Below are calculated values of electron affinity, ionisation energy and band gap for 9 films with (110) faces. All calculations used WC in SIESTA 5.4.2. Before these calculations, all structures had been relaxed with PBE.

```json
[
  {"crystal": "CaMgGe(110)", "crystal structure": "half-Heusler", "film": "14.4 Å", "electron affinity (eV)": 2.466, "ionisation energy (eV)": 3.213, "band gap (eV)": 0.75},
  {"crystal": "HfTiNi2Sn2(110)", "crystal structure": "Pmn2_1", "film": "3.8 Å", "electron affinity (eV)": 3.992, "ionisation energy (eV)": 4.151, "band gap (eV)": 0.16},
  {"crystal": "SiGe(110)", "crystal structure": "zinc blende", "film": "15.9 Å, H-capped", "electron affinity (eV)": 3.509, "ionisation energy (eV)": 4.409, "band gap (eV)": 0.90},
  {"crystal": "PbSe(110)", "crystal structure": "rock salt", "film": "8.8 Å", "electron affinity (eV)": 3.481, "ionisation energy (eV)": 4.620, "band gap (eV)": 1.14},
  {"crystal": "SnC(110)", "crystal structure": "zinc blende", "film": "3.6 Å, H-capped", "electron affinity (eV)": 1.895, "ionisation energy (eV)": 4.977, "band gap (eV)": 3.08},
  {"crystal": "Ba2ZnMoO6(110)", "crystal structure": "Fm-3m", "film": "8.7 Å", "electron affinity (eV)": 3.742, "ionisation energy (eV)": 5.304, "band gap (eV)": 1.56},
  {"crystal": "AlP(110)", "crystal structure": "zinc blende", "film": "17.5 Å", "electron affinity (eV)": 4.453, "ionisation energy (eV)": 5.503, "band gap (eV)": 1.05},
  {"crystal": "SiGeSn2(110)", "crystal structure": "Imm2", "film": "4.1 Å, H-capped", "electron affinity (eV)": 3.237, "ionisation energy (eV)": 5.632, "band gap (eV)": 2.40},
  {"crystal": "SiSe2(110)", "crystal structure": "I-42d", "film": "10.6 Å", "electron affinity (eV)": 4.139, "ionisation energy (eV)": 6.113, "band gap (eV)": 1.97}
]
```

As a rule, the band gap is larger for the crystals whose ionisation energy is higher. One exception is AlP(110) against SnC(110): AlP(110) has the higher ionisation energy (5.503 eV against 4.977 eV), yet its band gap is smaller (1.05 eV against 3.08 eV). The band gap ranges from 0.16 eV for HfTiNi2Sn2(110) to 3.08 eV for SnC(110).